## Table of calculated band gaps: crystals that contain zinc

We calculate the band gaps of 10 crystals that contain zinc with LDA (VWN), using FLEUR, and collect the values in the table below. A relaxation with PBEsol precedes these calculations and supplies the crystal structures. The calculations do not produce the mean atomic mass. It comes directly from the chemical formula.

| crystal | structure | band gap (eV) | mean atomic mass (u) |
|---|---|---|---|
| Sr2ZnWO6 | Fm-3m | 2.80 | 52.0 |
| Zn2BeCd3S6 | P3m1 | 1.28 | 55.8 |
| Mg2ZnO3 | I4/mmm | 2.41 | 27.0 |
| Zn2TeS | R3m | 0.18 | 72.6 |
| ZnPbTe2 | I4/mcm | 0.00 | 131.9 |
| Mg6ZnS7 | R-3m | 1.71 | 31.1 |
| Mg3ZnO4 | R-3m | 3.31 | 25.3 |
| Zn2Sn2C3 | R3m | 0.00 | 57.7 |
| MgZn3O4 | Pm-3m | 1.21 | 35.6 |
| YZn | CsCl type | 0.00 | 77.1 |

Crystals with a higher mean atomic mass mostly have a smaller band gap. The tendency does not hold between Sr2ZnWO6 and Mg6ZnS7: the mean atomic mass is 52.0 u for Sr2ZnWO6 and 31.1 u for Mg6ZnS7, but the band gap is 2.80 eV for Sr2ZnWO6 and 1.71 eV for Mg6ZnS7, so Sr2ZnWO6 has the larger band gap. Among the 4 crystals that contain oxygen, the mean band gap is 2.43 eV, against 0.53 eV for all other entries.